For this report, 8 crystals of three elements were studied. Their densities of states near the Fermi level, as calculated with PBE in FLEUR MaX-R8.1, are shown in the table. A separate method, PBEsol, was used to relax the crystal structures before these calculations were made. The mean atomic mass in the table is not a result of the calculations. It follows directly from the formula of each crystal.

```
crystal	DOS within 0.2 eV of the Fermi level (states/eV per atom)	mean atomic mass (u)
Ag2PdSn (Pm)	0.356	110.22
NiCu5Sn2 (Pm)	0.340	76.73
ScTi2N (P6_3/mmc)	1.099	38.67
ZrTiH2 (Pmmm)	0.577	35.28
Zn2PdPt (Pmmm)	0.196	108.06
TaWSi4 (Cmmm)	0.236	79.52
Ti4NbN5 (Immm)	0.430	35.44
Ta2NbC3 (Immm)	0.314	81.81
```

The density of states near the Fermi level and the mean atomic mass tend to move in opposite directions, so a higher density of states near the Fermi level usually comes with a lower mean atomic mass. Ag2PdSn and TaWSi4 go against this tendency. Ag2PdSn has the higher density of states near the Fermi level of the two (0.356 states/eV per atom against 0.236 states/eV per atom), but its mean atomic mass (110.22 u) is higher than that of TaWSi4 (79.52 u). Among these crystals, the density of states near the Fermi level is highest for ScTi2N (1.099 states/eV per atom) and lowest for Zn2PdPt (0.196 states/eV per atom). The mean density of states near the Fermi level is 0.702 states/eV per atom for the 3 crystals that contain titanium and 0.288 states/eV per atom for the others.